**Calculated density and volume per atom for crystals that contain selenium**

The numbers below are calculated, not measured: density and volume per atom for 17 crystals that contain selenium, obtained with CHGNet 0.3.0 in the chgnet package. Only the mean atomic mass is not a result of the calculations, since it is just the formula weight divided by the number of atoms.

```
crystal        structure  density (g/cm³)  mean atomic mass (u)  volume per atom (Å³)
MgZnSeS             P3m1              3.6                    50                  23.4
Y2SeO2             P-3m1              5.4                    58                  17.8
NbGaSe2O2           Cmmm              5.8                    59                  16.9
Ba2Fe2Se2Cl2O     I4/mmm              5.1                    70                  22.9
ZnSe                 R3m              5.1                    72                  23.7
Sn6SeS5             C2/m              5.2                    79                  25.5
La2ScFeSe6         Fm-3m              6.1                    85                  23.2
CoPtSeO              R3m              9.8                    87                  14.8
Sn4Se3S            Pm-3m              5.7                    93                  27.1
Cd2Hg2SeS3          P3m1              6.0                   100                  27.5
HfSnSe4             Cmmm              6.1                   102                  27.9
Zn2Hg2Te2SeS        P3m1              6.4                   112                  29.2
Sn3Te2Se           P-3m1              6.1                   115                  31.2
Pb3Se2S            P-3m1              7.7                   135                  29.1
PbSe           rock salt              7.9                   143                  30.0
SnPb2Te2Se          Imm2              7.3                   145                  32.8
Pb4Te3Se           Pm-3m              7.8                   161                  34.2
```

As a rough rule, crystals with a higher mean atomic mass here also tend to have a higher density, though not in every case. For Sn3Te2Se and CoPtSeO, the mean atomic mass is 115 u and 87 u, and the density is 6.1 g/cm³ and 9.8 g/cm³. Here the crystal with the higher mean atomic mass has the lower density, against the tendency. Compared with CoPtSeO, the crystal Sn3Te2Se has heavier atoms but also more volume per atom, 31.2 Å³ against 14.8 Å³. Since density is mean atomic mass over volume per atom, the larger volume makes Sn3Te2Se the less dense one. The mean density is 7.7 g/cm³ for the 4 crystals that contain lead and 5.9 g/cm³ for all the others. Of all the entries, MgZnSeS has the lowest density (3.6 g/cm³), while CoPtSeO has the highest (9.8 g/cm³).